Calculated with optB86b-vdW in VASP, the effective electron mass and band gap of 7 single layers are collected in the table below. All calculations start from structures relaxed with PBE.

```
crystal  electron mass (mₑ)  band gap (eV)
GaSbSe3                0.33           0.47
BiSbSe3                0.11           0.64
InSbSe3                0.14           0.69
ScSbSe3                0.20           1.16
SiPS3                  1.18           1.50
SnPS3                  0.64           1.60
PbPS3                  0.74           2.05
```

- The table shows a tendency for a larger effective electron mass to go along with a larger band gap.
- Compared with InSbSe3, GaSbSe3 has the larger effective electron mass (0.33 mₑ against 0.14 mₑ), yet its band gap, at 0.47 eV against 0.69 eV, is smaller.
- The largest band gap in the table belongs to PbPS3 (2.05 eV), the smallest to GaSbSe3 (0.47 eV).
- Of the crystals in the table, 3 contain sulfur. Their mean band gap is 1.72 eV, while the remaining ones average 0.74 eV.